# Films with (0001) faces compared by density of states near the Fermi level and maximum atomic spin moment

Below are density of states near the Fermi level and maximum atomic spin moment for 7 films with (0001) faces. All values come from PBE calculations run in FLEUR. Structure relaxation had been done beforehand with PBEsol.

```json
[
  {"crystal": "CrSn2(0001)", "film": "7 Å, Cr at the surface", "DOS within 0.2 eV of the Fermi level (states/eV per atom)": 0.73, "max. spin moment of an atom (μB)": 3.4},
  {"crystal": "FeCoPt(0001)", "film": "12 Å, Pt at the surface", "DOS within 0.2 eV of the Fermi level (states/eV per atom)": 0.76, "max. spin moment of an atom (μB)": 2.7},
  {"crystal": "Mn3Fe3Sn2(0001)", "film": "8 Å, Fe at the surface", "DOS within 0.2 eV of the Fermi level (states/eV per atom)": 0.92, "max. spin moment of an atom (μB)": 2.1},
  {"crystal": "Co(0001)", "film": "10 Å, Co at the surface", "DOS within 0.2 eV of the Fermi level (states/eV per atom)": 0.94, "max. spin moment of an atom (μB)": 1.7},
  {"crystal": "Fe3Ru2(0001)", "film": "10 Å, Ru at the surface", "DOS within 0.2 eV of the Fermi level (states/eV per atom)": 1.24, "max. spin moment of an atom (μB)": 0.0},
  {"crystal": "FeCo2(0001)", "film": "12 Å, Co at the surface", "DOS within 0.2 eV of the Fermi level (states/eV per atom)": 1.26, "max. spin moment of an atom (μB)": 2.4},
  {"crystal": "CoRu(0001)", "film": "9 Å, Co at the surface", "DOS within 0.2 eV of the Fermi level (states/eV per atom)": 1.32, "max. spin moment of an atom (μB)": 1.6}
]
```

For most crystals, the larger the maximum atomic spin moment, the lower the density of states near the Fermi level. FeCo2(0001) and Co(0001) go against this. FeCo2(0001) has the larger maximum atomic spin moment (2.4 μB against 1.7 μB), yet its density of states near the Fermi level, 1.26 states/eV per atom, is higher than that of Co(0001), 0.94 states/eV per atom. CoRu(0001) has the highest density of states near the Fermi level in the table (1.32 states/eV per atom), and CrSn2(0001) has the lowest density of states near the Fermi level (0.73 states/eV per atom).